The table below lists the calculated maximum gap near the Fermi level, distance to the site's neighbours and change in volume per atom of 8 sodium-doped crystals. All values were obtained with r2SCAN in VASP.

```
crystal     crystal structure                      defect  max. gap near the Fermi level (eV)  mean distance to neighbours (Å)  change in volume (%)
InCuSe2                 I-42d  Na-doped, cell of 32 atoms                                 0.2                            2.729                 0.172
Cu2ZnSnS4                 I-4  Na-doped, cell of 32 atoms                                 0.6                            2.575                 1.883
MgCdHgTe3                P3m1  Na-doped, cell of 24 atoms                                 0.7                            2.950                 1.157
LiTaS2               P6_3/mmc  Na-doped, cell of 32 atoms                                 0.9                            2.637                 1.898
MgZnCd2Se4               Amm2  Na-doped, cell of 32 atoms                                 1.5                            2.720                 1.132
LiNbO2               P6_3/mmc  Na-doped, cell of 32 atoms                                 1.8                            2.202                 2.173
Si2N2O                 Cmc2_1  Na-doped, cell of 30 atoms                                 3.9                            2.329                 1.615
KHF2                   I4/mcm  Na-doped, cell of 32 atoms                                 8.0                            2.536                -3.458
```

The distance to the site's neighbours ranges from 2.202 Å for Na-doped LiNbO2 to 2.950 Å for Na-doped MgCdHgTe3. When the crystals are compared pairwise, the one with the larger distance to the site's neighbours mostly has the smaller maximum gap near the Fermi level. Against this trend, Na-doped MgZnCd2Se4 has a larger distance to the site's neighbours than Na-doped Cu2ZnSnS4 (2.720 Å versus 2.575 Å), and still the maximum gap near the Fermi level of Na-doped MgZnCd2Se4 is larger: 1.5 eV against 0.6 eV.